I have now computed volume per atom and density for 11 crystals that contain beryllium with PBE, running VASP, and the results are collected in the following table. Unlike the other columns, the mean atomic mass needs no calculation beyond the formula.

\begin{tabular}{lrrr}
\hline
crystal & mean atomic mass (u) & volume per atom (Å³) & density (g/cm³) \\
\hline
BeRh4W (F-43m) & 101 & 14.8 & 11.30 \\
Zn2Be3Se5 (Cm) & 55 & 19.8 & 4.64 \\
BeGaH3 (cubic perovskite) & 16 & 9.6 & 2.82 \\
BeTe (rock salt) & 68 & 19.4 & 5.85 \\
Zn3BeTe (P4/nmm) & 67 & 21.4 & 5.17 \\
Zn3BeSe4 (Cm) & 65 & 22.1 & 4.90 \\
NaBe2 (P4/nmm) & 14 & 20.6 & 1.10 \\
Mg2Be (Immm) & 19 & 18.6 & 1.72 \\
ZnBe2SO3 (Cm) & 23 & 14.0 & 2.77 \\
BeCd2O (P6/mmm) & 62 & 19.5 & 5.31 \\
Be2H3O (P-3m1) & 6 & 10.2 & 1.01 \\
\hline
\end{tabular}

Among these results, Be2H3O has the lowest density (1.01 g/cm³) and BeRh4W the highest density (11.30 g/cm³). On the whole, a higher mean atomic mass is mostly found in the crystals whose density is higher. The trend fails for BeGaH3 and Mg2Be. BeGaH3 leads in density, 2.82 g/cm³ to 1.72 g/cm³, and yet its mean atomic mass of 16 u is lower than the 19 u of Mg2Be. I find Mg2Be to be the less dense crystal despite its heavier atoms. Each atom takes up more room (18.6 Å³ for Mg2Be, 9.6 Å³ for BeGaH3), and because density is the mean atomic mass divided by the volume per atom, the extra room outweighs the extra mass.